### Crystals that contain zinc: mean nearest-neighbour distance, minimum optical phonon frequency and refractive index

The table lists the mean nearest-neighbour distance, minimum optical phonon frequency and refractive index of 9 crystals that contain zinc, calculated with r2SCAN in the unnamed code.

| crystal | structure | mean nearest-neighbour distance (Å) | min. optical phonon at Γ (cm⁻¹) | long-wavelength refractive index |
|---|---|---|---|---|
| Mg3ZnS4 | P-43m | 2.392 | 110 | 2.032 |
| ZnSnO3 | R3c | 2.002 | 110 | 2.080 |
| ZnBeGe2N4 | I-4 | 1.842 | 202 | 2.300 |
| Zn3Be2SeS4 | R3m | 2.210 | 49 | 2.329 |
| Mg3ZnTe4 | P-43m | 2.720 | 58 | 2.359 |
| Zn3CdSe2S2 | R3m | 2.394 | 38 | 2.439 |
| Zn4BeSe5 | I-4 | 2.348 | 83 | 2.496 |
| Zn2AlAgSe4 | I-42m | 2.443 | 46 | 2.519 |
| ZnSiAsP | I2_12_12_1 | 2.318 | 93 | 3.191 |

With some exceptions, the crystals with higher minimum optical phonon frequencies are those with smaller mean nearest-neighbour distances. Mg3ZnS4 and Zn3Be2SeS4 run against this tendency. Although the minimum optical phonon frequency of Mg3ZnS4 is higher, 110 cm⁻¹ as against 49 cm⁻¹, its mean nearest-neighbour distance (2.392 Å) is larger than that of Zn3Be2SeS4 (2.210 Å). The mean nearest-neighbour distance ranges from 1.842 Å for ZnBeGe2N4 to 2.720 Å for Mg3ZnTe4. Calculations of this kind do not show whether all of these crystals can be made. Some of them exist only on paper.